### The electron affinity and ionisation energy of films that contain tin

The following table gives calculated values for 7 films that contain tin: the electron affinity and ionisation energy, obtained with LDA in Quantum ESPRESSO 7.5. The crystal structures were relaxed beforehand with PBEsol.

| crystal | crystal structure | film | electron affinity (eV) | ionisation energy (eV) |
|---|---|---|---|---|
| Hf2Sn3O10(001) | – | 8 Å, Hf at the surface | 3.789 | 5.4 |
| Si2Sn(010) | Imm2 | 18.4 Å, H-capped | 4.112 | 4.5 |
| SnTe(001) | rock salt | 9.4 Å | 4.164 | 4.3 |
| CdSnSb2(11-20) | P3m1 | 9.2 Å | 4.533 | 4.8 |
| Ti3Sn3Te2S10(110) | – | 8 Å, Te at the surface | 5.714 | 5.8 |
| TiSnS4(110) | – | 8 Å, S at the surface | 5.751 | 6.3 |
| Ti3Sn3Se2S10(110) | – | 8 Å, Se at the surface | 5.762 | 6.3 |

Averaged over the 3 crystals that contain sulfur, the ionisation energy comes to 6.1 eV, compared with 4.8 eV for the rest. As a tendency, a higher ionisation energy goes with a larger electron affinity. A few crystals may depart from it. Not every pair follows the tendency. Hf2Sn3O10(001) has the higher ionisation energy (5.4 eV, compared with 4.3 eV for SnTe(001)), yet its electron affinity is smaller (3.789 eV, compared with 4.164 eV).